Calculated maximum zone-centre phonon frequency without LO shift and mean nearest-neighbour distance of crystals of space group Cm

The table below lists the maximum zone-centre phonon frequency without LO shift and mean nearest-neighbour distance of 17 crystals of space group Cm, calculated with MACE-MPA-0 in MACE 0.3.16. The chemical formula fixes the mean atomic mass, so this quantity requires no calculation.

| crystal | max. phonon at Γ, no LO shift (cm⁻¹) | mean atomic mass (u) | mean nearest-neighbour distance (Å) |
|---|---|---|---|
| HfSiN2O | 876 | 50.1 | 1.77 |
| Al2B3P3N2 | 702 | 20.7 | 1.78 |
| MgZr2ZnO6 | 634 | 36.8 | 2.07 |
| Mg2Zn5CdO8 | 536 | 38.5 | 2.01 |
| AlGa4BP6 | 501 | 41.9 | 2.26 |
| LaScTa2S8 | 437 | 66.9 | 2.42 |
| AlGa4BAs6 | 427 | 63.9 | 2.36 |
| Al3SbAsP | 391 | 51.4 | 2.44 |
| CoNiPbS4 | 383 | 64.7 | 2.25 |
| NbW2Si5Ge | 376 | 74.8 | 2.63 |
| CoNi2PdSi8 | 342 | 42.3 | 2.34 |
| Ga4SbAsP2 | 334 | 67.2 | 2.43 |
| TiNb2Mo5 | 264 | 89.2 | 2.73 |
| MnFe4Ni11 | 256 | 57.7 | 2.50 |
| Cd4HgTe3S2 | 253 | 109.7 | 2.67 |
| Ga4SbAs5 | 250 | 77.5 | 2.52 |
| GaIn5As6 | 224 | 91.1 | 2.61 |

A higher maximum zone-centre phonon frequency without LO shift tends to go with a smaller mean nearest-neighbour distance, although the relation is not strict. Compared with CoNiPbS4, LaScTa2S8 has a higher maximum zone-centre phonon frequency without LO shift (437 cm⁻¹ versus 383 cm⁻¹) but a larger mean nearest-neighbour distance (2.42 Å versus 2.25 Å), contrary to the general pattern. A mean maximum zone-centre phonon frequency without LO shift of 682 cm⁻¹ is found for the 3 crystals that contain oxygen, against 367 cm⁻¹ for all others in the table. Among these crystals, HfSiN2O shows the highest maximum zone-centre phonon frequency without LO shift (876 cm⁻¹), while GaIn5As6 shows the lowest (224 cm⁻¹).